### Crystals of space group Pnnm: computed Debye temperature, Grüneisen parameter, shear modulus and entropy at 298 K

Below are the Debye temperature, Grüneisen parameter, shear modulus and entropy at 298 K of 10 crystals of space group Pnnm. These were computed, not measured. We used PET-OMAD-S as run in UPET.

```
crystal,elastic Debye temperature (K),Grüneisen parameter at 300 K,shear modulus (GPa),entropy at 298 K (J/(K·mol of atoms))
FeTe2,338.81,1.563,66.20,32.52
RuAs2,446.70,1.556,99.97,28.17
CdCl2,211.65,1.501,14.08,40.44
FeSe2,456.38,1.457,90.53,26.69
FeS2,695.18,1.403,126.56,17.62
OsS2,472.12,1.385,116.63,21.53
FeAs2,466.05,1.237,92.63,26.77
CaI2,129.45,1.098,7.19,51.80
FeP2,726.26,1.091,137.91,17.80
RuP2,582.03,1.037,115.65,20.13
```

The highest shear modulus belonged to FeP2. It came to 137.91 GPa. The lowest belonged to CaI2, at 7.19 GPa. We saw a tendency in the table. Where the shear modulus was higher, the Debye temperature was mostly higher too.

RuAs2 went against this. Its shear modulus was higher than that of FeSe2 (99.97 GPa against 90.53 GPa). Yet its Debye temperature was lower: 446.70 K against 456.38 K. Consider FeS2 126.56 GPa, FeSe2 90.53 GPa, FeTe2 66.20 GPa. Only one element changed, moving down a group. The shear modulus decreased every time.